Crystals with the fcc structure: Fermi velocity and density of states near the Fermi level

We ran LDA calculations in FLEUR on 12 crystals with the fcc structure, and the table shows the resulting Fermi velocity and density of states near the Fermi level. Before these calculations, all structures were relaxed with r2SCAN.

| crystal | mean Fermi velocity (×10⁵ m/s) | DOS within 0.2 eV of the Fermi level (states/eV per atom) |
|---|---|---|
| La | 4.1 | 1.99 |
| Pt | 4.2 | 1.84 |
| Ni | 2.7 | 1.76 |
| Ti | 3.4 | 1.76 |
| Y | 3.3 | 1.64 |
| Rh | 6.1 | 1.31 |
| W | 4.7 | 1.30 |
| Ta | 5.6 | 1.25 |
| Ru | 6.8 | 1.07 |
| Ir | 7.9 | 0.92 |
| Cu | 10.9 | 0.30 |
| Ag | 14.0 | 0.27 |

As a rule of thumb for this table, a higher Fermi velocity goes along with a lower density of states near the Fermi level, though not in every case. One exception to this is Pt, which has a higher Fermi velocity than Y (4.2 ×10⁵ m/s against 3.3 ×10⁵ m/s), yet its density of states near the Fermi level of 1.84 states/eV per atom is higher than the 1.64 states/eV per atom of Y. La and Ni also go against the tendency. The Fermi velocity of La is higher at 4.1 ×10⁵ m/s, compared with 2.7 ×10⁵ m/s for Ni, but its density of states near the Fermi level is higher, 1.99 states/eV per atom against 1.76 states/eV per atom. The density of states near the Fermi level ranges from 0.27 states/eV per atom for Ag up to 1.99 states/eV per atom for La.